# Calculated density and volume per atom for crystals of space group R-3m

We calculate the density and volume per atom of 12 crystals of space group R-3m with PBE+D3(BJ), running VASP 6.6.1, and collect the results in this table. We derive the mean atomic mass from the chemical formula, not from the calculations.

| crystal | density (g/cm³) | mean atomic mass (u) | volume per atom (Å³) |
|---|---|---|---|
| S | 3.239 | 32.06 | 16.437 |
| Bi2Se2S | 7.425 | 121.59 | 27.193 |
| AgSn | 8.828 | 113.29 | 21.311 |
| CrCo3O8 | 4.838 | 29.73 | 10.204 |
| Sb16Te3 | 6.748 | 122.68 | 30.189 |
| Sb10Se3 | 6.552 | 111.89 | 28.355 |
| P | 3.448 | 30.97 | 14.916 |
| Ca2N | 2.266 | 31.39 | 22.998 |
| Ba2C | 4.606 | 95.56 | 34.452 |
| MgIn2Se4 | 4.998 | 81.40 | 27.044 |
| As | 5.926 | 74.92 | 20.993 |
| Nb3Br8 | 5.509 | 83.45 | 25.153 |

- The table's largest volume per atom belongs to Ba2C (34.452 Å³), its smallest to CrCo3O8 (10.204 Å³).
- The mean atomic mass and the volume per atom tend to rise together: a higher mean atomic mass usually comes with a larger volume per atom.
- Bi2Se2S and Ba2C run against this tendency: Bi2Se2S has the higher mean atomic mass (121.59 u against 95.56 u), yet its volume per atom is smaller (27.193 Å³ against 34.452 Å³).